The table below lists the lattice parameter c, maximum zone-centre phonon frequency without LO shift, formation energy and Fermi velocity of 9 crystals of the CdI2 type, calculated with PBEsol in VASP.

```
crystal,c (Å),"max. phonon at Γ, no LO shift (cm⁻¹)",formation energy (eV/atom),mean Fermi velocity (×10⁵ m/s)
In2Cu,6.30,178.9,0.0956,11.19
WMo2,2.72,242.6,-0.0023,7.63
Ni2Pd,6.16,273.4,0.0776,2.54
MgAl2,7.15,282.0,0.0249,11.57
LiAg2,6.88,360.7,-0.1085,11.23
Al2Pt,6.22,386.0,-0.5562,7.09
LiCu2,6.40,407.0,0.0081,9.42
LiAu2,6.83,413.9,-0.3245,11.94
SrSi2,5.02,414.8,-0.4135,6.24
```

The highest formation energy in the table belongs to In2Cu (0.0956 eV/atom), the lowest to Al2Pt (-0.5562 eV/atom). Formation energy and maximum zone-centre phonon frequency without LO shift tend to move in opposite directions here, with some exceptions. Against the tendency, MgAl2 shows a higher formation energy than WMo2 (0.0249 eV/atom vs. -0.0023 eV/atom), while its maximum zone-centre phonon frequency without LO shift is higher (282.0 cm⁻¹ vs. 242.6 cm⁻¹). The same break in the pattern appears for LiCu2 and LiAg2. LiCu2's formation energy is higher, at 0.0081 eV/atom against -0.1085 eV/atom, whereas LiCu2's maximum zone-centre phonon frequency without LO shift is higher, at 407.0 cm⁻¹ against 360.7 cm⁻¹. Each step in LiCu2 0.0081 eV/atom, LiAg2 -0.1085 eV/atom, LiAu2 -0.3245 eV/atom swaps one element for a heavier member of the same group, and each step lowers the formation energy.